In this exercise we work with 12 crystals that contain tantalum, whose mean nearest-neighbour distance and formation energy were computed at the PBE level in VASP 6.6.1. The mean atomic mass is not a calculated result: it follows directly from the formula.

| crystal | mean nearest-neighbour distance (Å) | mean atomic mass (u) | formation energy (eV/atom) |
|---|---|---|---|
| Cs4TaBiCl12 (R-3m) | 2.770 | 74.83 | -1.6515 |
| TaMnZnAl9 (P-6m2) | 2.657 | 45.34 | -0.0145 |
| Ta5Si3 (P6_3/mcm) | 2.611 | 123.63 | -0.4989 |
| HfTi2Ta2Si5 (R3m) | 2.570 | 77.65 | -0.3101 |
| Ta2AsP (Cm) | 2.555 | 116.95 | -0.7367 |
| Ta4Ge3C (Pm) | 2.367 | 119.21 | 0.1780 |
| HfTaN2 (P-6) | 2.154 | 96.86 | -1.3184 |
| Hf2Ta3V3C8 (Pm) | 2.147 | 71.80 | -0.6176 |
| Ta2PbAs2O9 (I4/mmm) | 2.035 | 61.64 | -1.8611 |
| Na2TaNbO6 (R3) | 2.026 | 41.58 | -2.6037 |
| Ta3GeO8 (I-42m) | 1.978 | 61.96 | -2.2923 |
| Ta2MnFeO8 (Cm) | 1.910 | 50.06 | -2.2573 |

Of all entries, Ta4Ge3C shows the highest formation energy (0.1780 eV/atom), while Na2TaNbO6 shows the lowest (-2.6037 eV/atom). Next, set mean nearest-neighbour distance against formation energy. On the whole, the crystals with a larger mean nearest-neighbour distance are those with a higher formation energy. Cs4TaBiCl12 runs against this trend. Its mean nearest-neighbour distance is larger than that of Ta4Ge3C (2.770 Å against 2.367 Å), yet its formation energy is lower (-1.6515 eV/atom against 0.1780 eV/atom).